Each row gives distance to the site's neighbours, maximum atomic spin moment and gap between filled and empty levels for one of 8 gold-doped crystals that contain oxygen. The values come from PBEsol calculations in the unnamed plane-wave code.

| crystal | crystal structure | defect | mean distance to neighbours (Å) | max. spin moment of an atom (μB) | gap between filled and empty levels (eV) |
|---|---|---|---|---|---|
| SiO2 | rutile | Au-doped, cell of 48 atoms | 1.992 | 0.436 | 0.46 |
| BaNiO3 | P6_3mc | Au-doped, cell of 30 atoms | 2.002 | 0.334 | 0.00 |
| BeO | P4_2/mnm | Au-doped, cell of 64 atoms | 2.089 | 0.418 | 0.18 |
| ZnSiO3 | R-3 | Au-doped, cell of 40 atoms | 2.141 | 0.480 | 0.00 |
| Ca2SnO4 | Pbam | Au-doped, cell of 28 atoms | 2.146 | 0.318 | 0.15 |
| BiFeO3 | R3c | Au-doped, cell of 40 atoms | 2.190 | 3.545 | 0.29 |
| ZrO2 | P2_1/c | Au-doped, cell of 24 atoms | 2.213 | 0.331 | 0.31 |
| Mg5ZnO6 | Amm2 | Au-doped, cell of 48 atoms | 2.236 | 0.379 | 0.36 |

Of all crystals listed, Au-doped Mg5ZnO6 has the largest distance to the site's neighbours (2.236 Å) and Au-doped SiO2 the smallest (1.992 Å). In this table the distance to the site's neighbours and the gap between filled and empty levels show no clear relation.